Calculated values, PBE in Quantum ESPRESSO 7.5: maximum gap near the Fermi level and substitution energy for 7 cadmium-doped crystals that contain phosphorus, one row per crystal.

```
crystal      crystal structure                                                               defect  max. gap near the Fermi level (eV)  substitution energy (eV)
Al2In3As3P2                R3m                                           Cd-doped, cell of 30 atoms                                 0.4                     0.714
GaInP2                    P3m1                                           Cd-doped, cell of 36 atoms                                 0.3                     0.868
GaP                        R3m  Cd-doped, +1.6% biaxial strain in the (111) plane, cell of 32 atoms                                 1.2                     1.350
Ga2AsP                     R3m                                           Cd-doped, cell of 28 atoms                                 0.5                     1.366
Al3GaAsP3                 Pmm2                                           Cd-doped, cell of 32 atoms                                 1.3                     1.548
Al2AsP                   P-4m2                                           Cd-doped, cell of 32 atoms                                 1.1                     1.753
Al4GaP5                    R3m                                           Cd-doped, cell of 30 atoms                                 1.4                     2.045
```

The substitution energy and the maximum gap near the Fermi level tend to rise together in this table, although a few rows break the pattern. Cd-doped GaInP2 and Cd-doped Al2In3As3P2 do not fit the trend: substitution energy 0.868 eV against 0.714 eV, yet maximum gap near the Fermi level 0.3 eV against 0.4 eV, so the maximum gap near the Fermi level of Cd-doped GaInP2 is smaller. The substitution energy hardly separates Cd-doped GaP from Cd-doped Ga2AsP (1.350 eV against 1.366 eV), while the maximum gap near the Fermi level does: 1.2 eV against 0.5 eV.